Using PBE as implemented in CP2K, the volume per atom and band gap of 17 crystals that contain oxygen were calculated. The results are shown below. The mean atomic mass is taken from the formula of each crystal, not from the calculations.

```
crystal     structure  volume per atom (Å³)  mean atomic mass (u)  band gap (eV)
ScBiSeO2         Cmcm                17.716                    73          0.955
RbAgO          I4/mmm                25.825                    70          1.437
HgGeO3           R-3c                11.438                    64          0.000
ZrHf2WO8        P-4m2                10.930                    63          0.000
RbKCd2O3         R-3m                30.105                    57          0.000
LaNbSn2O6      P4/mmm                16.611                    57          0.000
Sr2ZrHfO6        I4/m                14.115                    54          3.828
RuWO5            I4mm                17.225                    52          0.000
BaZr2O5          C2/m                15.777                    50          3.107
LiTaO3           R-3c                10.807                    47          3.269
WMoO6            P4mm                14.431                    47          0.195
ScTaGe2O6       Fm-3m                12.976                    47          1.593
KSbSO2           P4mm                20.338                    45          0.000
BaSrTi2O6        Imm2                12.926                    42          2.185
NaLiTaNbO6         C2                13.402                    40          3.830
LaSc2FeO6          R3                12.651                    38          1.357
Si3Ge2O10        Imm2                23.067                    26          4.318
```

Of all entries, LiTaO3 has the smallest volume per atom at 10.807 Å³, and RbKCd2O3 the largest at 30.105 Å³. For the crystals listed, the mean atomic mass and the volume per atom appear to be unrelated in any clear way.